Computed formation energy, band gap and volume per atom for a set of crystals of space group P-4m2

Listed: formation energy, band gap and volume per atom of 14 crystals of space group P-4m2. All values were calculated with LDA in GPAW.

```
crystal        formation energy (eV/atom)  band gap (eV)  volume per atom (Å³)
Al2BiSb                             −0.05            0.7                 29.64
Al3BP2N2                            −0.89            0.2                 12.61
SiSn3                                0.10            0.0                 29.77
TaSiGe2                              0.71            0.0                 22.55
In2PN                               −0.05            0.0                 19.36
SiPb3                                0.38            0.0                 33.78
Ga2SbAs                             −0.20            0.0                 24.93
NbSiC2                               0.25            0.0                 11.97
In2SbAs                             −0.13            0.0                 30.20
CaZnO2                              −2.35            1.7                 13.66
CsKMgSe2                            −0.89            1.5                 31.91
InCuTe2                             −0.23            0.0                 28.45
Ti2MnAl2FePt2                       −0.74            0.0                 13.11
In2BiSb                             −0.03            0.0                 34.68
```

The largest volume per atom in the table is found for In2BiSb (34.68 Å³), the smallest for NbSiC2 (11.97 Å³). No tendency linking the volume per atom to the formation energy can be made out from these values. Split by whether they contain antimony, the crystals give mean volumes per atom of 29.86 Å³ (4 crystals) and 21.72 Å³ (the rest). With LDA, calculated band gaps usually come out smaller than measured values. It is not shown by these calculations that all of the crystals can be made. Some exist only on paper.